## Calculated density, lattice parameter c and minimum direct gap of crystals of space group Cm that contain selenium

For 9 crystals of space group Cm that contain selenium we tabulate the density, lattice parameter c and minimum direct gap. These are computed results, obtained with revPBE using SIESTA. The mean atomic mass is simply read off from the formula of each crystal, not obtained from the calculations. Densities from revPBE are usually slightly too low, because the volumes it gives are slightly larger than measured.

```
crystal       density (g/cm³)    c (Å)  minimum direct gap (eV)  mean atomic mass (u)
Mg2Zn2TeSe3              3.97   7.4908                     1.46                  68.0
Ga4TeSe2S                4.62   7.9920                     0.83                  74.6
Mg2Cd2TeSe3              4.21   7.7121                     1.10                  79.7
Mg3Cd2Te3Se2             4.21  11.1076                     1.45                  83.8
Cd4TeSeS2                5.04   7.5845                     0.57                  90.0
Zn3Cd2Te3Se2             5.29  10.7832                     0.80                  96.2
In4TeSe2S                5.15   8.3781                     0.32                  97.1
Mg2Hg2TeSe3              5.29   7.7092                     0.46                 101.8
Ge2Sn2Te3Se              5.59   7.9810                     0.65                 105.6
```

The largest lattice parameter c in the table belongs to Mg3Cd2Te3Se2, at 11.1076 Å, and the smallest to Mg2Zn2TeSe3, at 7.4908 Å. We find no clear pattern linking the density to the lattice parameter c in this set. The 4 crystals that contain cadmium have a mean lattice parameter c of 9.2969 Å, the others a mean of 7.9102 Å.